Crystals of four elements and their longitudinal speed of sound, elastic constant C11 and mean nearest-neighbour distance

The table holds calculated longitudinal speed of sound, elastic constant C11 and mean nearest-neighbour distance. It covers 11 crystals of four elements. The calculations used MACE-MPA-0 in MACE 0.3.16.

| crystal | structure | longitudinal speed of sound (km/s) | C11 (GPa) | mean nearest-neighbour distance (Å) |
|---|---|---|---|---|
| CaMgSi2O6 | R-3 | 8.5 | 334.13 | 1.87 |
| HfV2Si3C6 | P31m | 7.5 | 321.23 | 1.92 |
| LuAl2BiO6 | P4/mmm | 6.4 | 312.34 | 2.01 |
| Al4Bi3AsO12 | R3m | 4.8 | 261.37 | 1.92 |
| Mg2ZrHfO6 | P4/mmm | 7.1 | 250.98 | 2.17 |
| LuScAs2O8 | I-4m2 | 6.4 | 232.13 | 1.80 |
| PaBa2YO6 | Fm-3m | 5.5 | 210.33 | 2.38 |
| La2MnCdO6 | R-3 | 4.9 | 208.94 | 2.06 |
| ZnIn4CuO8 | F-43m | 5.4 | 172.44 | 2.10 |
| ScNiAu2O4 | P-3m1 | 4.4 | 154.01 | 2.04 |
| SrIn2SbP | P6_3mc | 3.6 | 63.58 | 2.86 |

The longitudinal speed of sound and the elastic constant C11 tend to rise together. A higher longitudinal speed of sound usually comes with a higher elastic constant C11. An exception: PaBa2YO6 has a higher longitudinal speed of sound than Al4Bi3AsO12 (5.5 km/s against 4.8 km/s). Its elastic constant C11 is lower all the same (210.33 GPa against 261.37 GPa). CaMgSi2O6 has the highest longitudinal speed of sound in the table, 8.5 km/s. SrIn2SbP has the lowest longitudinal speed of sound, 3.6 km/s.